### The band gap, electron affinity and ionisation energy of films with (100) faces

The table below lists the band gap, electron affinity and ionisation energy of 21 films with (100) faces, all calculated with HSE06@PBE in GPAW. The structures used here come from an earlier relaxation with PBE.

<table>
<tr><th>crystal</th><th>crystal structure</th><th>film</th><th>band gap (eV)</th><th>electron affinity (eV)</th><th>ionisation energy (eV)</th></tr>
<tr><td>LiGeBO4(100)</td><td>I-4</td><td>9.1 Å</td><td>5.07</td><td>3.5</td><td>8.56</td></tr>
<tr><td>Li3PS4(100)</td><td>I-42m</td><td>11.2 Å</td><td>3.29</td><td>3.2</td><td>6.52</td></tr>
<tr><td>BaClF(100)</td><td>P4/nmm</td><td>4.4 Å</td><td>6.89</td><td>1.6</td><td>8.44</td></tr>
<tr><td>Ga2TeS2(100)</td><td>I4_1md</td><td>14.5 Å</td><td>2.69</td><td>3.1</td><td>5.82</td></tr>
<tr><td>Ga2O3(100)</td><td>C2/m</td><td>12.1 Å</td><td>3.65</td><td>4.8</td><td>8.40</td></tr>
<tr><td>AlGa2As3(100)</td><td>Imm2</td><td>4.1 Å</td><td>2.46</td><td>3.3</td><td>5.78</td></tr>
<tr><td>ZrO2(100)</td><td>P4_2/nmc</td><td>10.9 Å</td><td>5.48</td><td>1.7</td><td>7.16</td></tr>
<tr><td>Ga5SbP4(100)</td><td>Imm2</td><td>4.0 Å</td><td>2.37</td><td>3.5</td><td>5.86</td></tr>
<tr><td>RbAlO2(100)</td><td>Pna2_1</td><td>8.5 Å</td><td>3.74</td><td>0.7</td><td>4.40</td></tr>
<tr><td>As2Te3(100)</td><td>C2/m</td><td>20.9 Å</td><td>0.86</td><td>4.2</td><td>5.05</td></tr>
<tr><td>Cd3TeSeS(100)</td><td>Imm2</td><td>6.6 Å</td><td>1.90</td><td>4.0</td><td>5.87</td></tr>
<tr><td>GaAlAs2(100)</td><td>P-4m2</td><td>14.3 Å</td><td>1.51</td><td>4.0</td><td>5.48</td></tr>
<tr><td>CsLiTeO4(100)</td><td>I-4</td><td>15.1 Å</td><td>4.41</td><td>3.7</td><td>8.12</td></tr>
<tr><td>Te5Se(100)</td><td>C2</td><td>11.7 Å</td><td>0.99</td><td>4.4</td><td>5.42</td></tr>
<tr><td>BaCdSbF(100)</td><td>P4/nmm</td><td>9.3 Å</td><td>1.31</td><td>2.2</td><td>3.52</td></tr>
<tr><td>Pb2SeS(100)</td><td>Pmmn</td><td>8.6 Å</td><td>1.86</td><td>3.3</td><td>5.13</td></tr>
<tr><td>HfSnO4(100)</td><td>Cmmm</td><td>13.7 Å</td><td>2.98</td><td>5.8</td><td>8.74</td></tr>
<tr><td>MgZnF4(100)</td><td>P-42_1m</td><td>7.1 Å</td><td>6.93</td><td>3.9</td><td>10.84</td></tr>
<tr><td>ZnSb(100)</td><td>Pbca</td><td>9.4 Å</td><td>1.30</td><td>3.8</td><td>5.09</td></tr>
<tr><td>Al2GaP3(100)</td><td>I-4m2</td><td>7.8 Å</td><td>2.14</td><td>4.0</td><td>6.11</td></tr>
<tr><td>CsNa2BO3(100)</td><td>Pmmn</td><td>14.7 Å</td><td>3.69</td><td>1.8</td><td>5.48</td></tr>
</table>

On the whole, crystals with a higher ionisation energy also have a larger band gap, though not every pair follows this. Not all crystals follow this pattern. The ionisation energy is higher for Cd3TeSeS(100) (5.87 eV) than for RbAlO2(100) (4.40 eV), whereas the band gap of Cd3TeSeS(100) (1.90 eV) is smaller than that of RbAlO2(100) (3.74 eV).

The ionisation energy of Te5Se(100), 5.42 eV, is very close to that of CsNa2BO3(100), 5.48 eV. Their band gap is not: 0.99 eV for Te5Se(100) and 3.69 eV for CsNa2BO3(100). If we split the table, the 3 crystals that contain fluorine come to a mean band gap of 5.04 eV, against 2.80 eV for all others. The band gap ranges from 0.86 eV for As2Te3(100) up to 6.93 eV for MgZnF4(100).